Results: effective electron mass and density of crystals of space group C222

The table below lists the effective electron mass and density of 8 crystals of space group C222, as calculated with WC in SIESTA. The column of mean atomic mass is given for reference and follows from the formula alone.

| crystal | electron mass (mₑ) | density (g/cm³) | mean atomic mass (u) |
|---|---|---|---|
| Al6AsP5 | 0.31 | 2.560 | 32.64 |
| Ti2SnO6 | 3.04 | 2.743 | 34.49 |
| Si2GeO6 | 0.68 | 2.828 | 24.98 |
| GeC2O6 | 0.79 | 3.358 | 21.41 |
| HfSi2O6 | 0.57 | 3.598 | 36.74 |
| In6AsP5 | 0.03 | 4.822 | 76.56 |
| Zr2HfTiO8 | 0.78 | 5.522 | 44.73 |
| Zr3HfO8 | 0.60 | 5.660 | 48.35 |

Of the crystals listed, Zr3HfO8 has the highest density, 5.660 g/cm³, and Al6AsP5 has the lowest density, 2.560 g/cm³. A broad positive relation between density and mean atomic mass is observed: a higher density mostly goes with a higher mean atomic mass. Compare GeC2O6 and Al6AsP5: the density is higher for GeC2O6 (3.358 g/cm³ against 2.560 g/cm³), whereas the mean atomic mass of GeC2O6 is lower (21.41 u against 32.64 u). This does not follow the tendency. The volume per atom is 21.175 Å³ for Al6AsP5 and 10.584 Å³ for GeC2O6. This difference accounts for the lower density of Al6AsP5, even though its atoms are heavier. The 3 crystals that contain hafnium have a mean density of 4.927 g/cm³, against 3.262 g/cm³ for the rest.